The defect formation energy, outward shift of the neighbours and maximum shift of a host atom of 6 magnesium vacancies were computed with SIESTA, using LDA, and are shown in the following table.

```
crystal  crystal structure                                                               defect  defect formation energy (eV)  mean outward shift of neighbours (Å)  max. shift of a host atom (Å)
KMgF3     cubic perovskite                                         Mg vacancy, cell of 39 atoms                        13.531                                  0.05                          0.092
MgZnF4                Cmmm  Mg vacancy, −2% biaxial strain in the (001) plane, cell of 23 atoms                        12.770                                  0.11                          0.137
MgCd2S3               P3m1                                         Mg vacancy, cell of 23 atoms                         5.887                                 −0.10                          0.250
MgZnO2                  Cm                           Mg vacancy (site 1 of 3), cell of 23 atoms                         8.891                                  0.22                          0.620
CaMg3H8               Immm                           Mg vacancy (site 2 of 2), cell of 23 atoms                         3.502                                 −0.17                          0.797
Mg6SnAs               Amm2                Mg vacancy (next to 10 Mg and 2 Sn), cell of 31 atoms                         0.397                                 −0.13                          0.917
```

The largest maximum shift of a host atom in the table belongs to the Mg vacancy in Mg6SnAs, at 0.917 Å. The smallest belongs to the Mg vacancy in KMgF3, at 0.092 Å. On the whole, a higher defect formation energy goes together with a smaller maximum shift of a host atom in this table. Compare the Mg vacancy in MgZnO2 with the Mg vacancy in MgCd2S3. The defect formation energy of the Mg vacancy in MgZnO2 is higher (8.891 eV against 5.887 eV), while its maximum shift of a host atom is larger (0.620 Å against 0.250 Å), contrary to the tendency. The defect energies refer to neutral defects, with atoms exchanged with the pure elements.